Calculated formation energy and volume per atom for crystals that contain lead

For 10 crystals that contain lead, the table gives formation energy and volume per atom. Everything in it was computed with PBEsol in VASP.

```
crystal     structure  formation energy (eV/atom)  volume per atom (Å³)
CaTi2PbO6      P4/mmm                     −2.8096                11.707
ZrSn2PbO8        Cmm2                     −1.9679                12.836
NbPbNO2        P4/mmm                     −1.5269                13.202
Pd2PbO3          Cmmm                     −0.5028                14.560
Ag2SiPb      P6_3/mmc                      0.5306                21.518
Cd3PbSe2S2     I4/mmm                     −0.4853                22.528
Ge7Pb3            R3m                      0.2259                27.987
HgPb2Te3        P-3m1                     −0.2356                31.235
Mn2PbTe2Se       Imm2                     −0.0204                32.519
SrSnPb       P6_3/mmc                     −0.4349                33.468
```

The formation energy ranges from −2.8096 eV/atom for CaTi2PbO6 up to 0.5306 eV/atom for Ag2SiPb. There is a general tendency for the formation energy to be higher where the volume per atom is larger, with some exceptions. A case that breaks the pattern is SrSnPb. Its volume per atom is larger than that of Ag2SiPb (33.468 Å³ vs. 21.518 Å³), and still its formation energy is lower, −0.4349 eV/atom against 0.5306 eV/atom for Ag2SiPb. Taking the 4 crystals that contain oxygen as one group, their mean formation energy is −1.7018 eV/atom, while the other crystals average −0.0700 eV/atom.